### Crystals of 5 elements: calculated volume per atom, effective electron mass, density and effective hole mass

Gathered in the table are 12 crystals of 5 elements, together with their volume per atom, effective electron mass, density and effective hole mass as calculated with the unnamed plane-wave code using r2SCAN+D3(BJ)-ATM.

| crystal | structure | volume per atom (Å³) | electron mass (mₑ) | density (g/cm³) | hole mass (mₑ) |
|---|---|---|---|---|---|
| ZnH10C10N2F4 | P2_1/c | 9.48 | 2.621 | 1.944 | 3.56 |
| LaTaSiGeO8 | I-4m2 | 12.13 | 2.412 | 6.260 | 1.22 |
| SnH20Se2C8Cl4 | P2_1/c | 11.79 | 1.730 | 2.152 | 3.07 |
| Y2AlGa2InN6 | P1 | 13.65 | 0.368 | 5.507 | 1.44 |
| YAlGaInO6 | R3 | 10.58 | 0.359 | 6.221 | 2.27 |
| HfSiGeSnO8 | Imm2 | 10.39 | 0.328 | 7.001 | 1.57 |
| CaMg2ZnCd2Se6 | Cm | 27.52 | 0.182 | 4.288 | 0.59 |
| Ga3In5Te2Se2S4 | P3m1 | 27.64 | 0.179 | 4.973 | 0.34 |
| Ga4Cu2P2SeS3 | C2 | 19.45 | 0.166 | 4.575 | 0.38 |
| Zn3Ga3Sb2AsS3 | Cm | 23.05 | 0.158 | 4.923 | 0.17 |
| Zn3Al3Sb2AsSe3 | Cm | 24.72 | 0.144 | 4.660 | 0.27 |
| Ga2CuPSeS | C222_1 | 19.96 | 0.144 | 4.784 | 0.35 |

At one end of the range of effective hole masses stands ZnH10C10N2F4 with 3.56 mₑ, at the other Zn3Ga3Sb2AsS3 with 0.17 mₑ. On the whole, the effective hole mass and the effective electron mass rise together: where the effective hole mass is larger, the effective electron mass is usually larger too. One departure from the trend concerns YAlGaInO6 and LaTaSiGeO8. Although the effective hole mass of YAlGaInO6 is larger, at 2.27 mₑ compared with 1.22 mₑ, its effective electron mass is smaller, 0.359 mₑ against 2.412 mₑ. Those 4 crystals in the table that contain sulfur show a mean effective hole mass of 0.31 mₑ, the rest one of 1.75 mₑ. Whether all of these crystals can be made is not something calculations of this kind can settle, and some of them exist only on paper.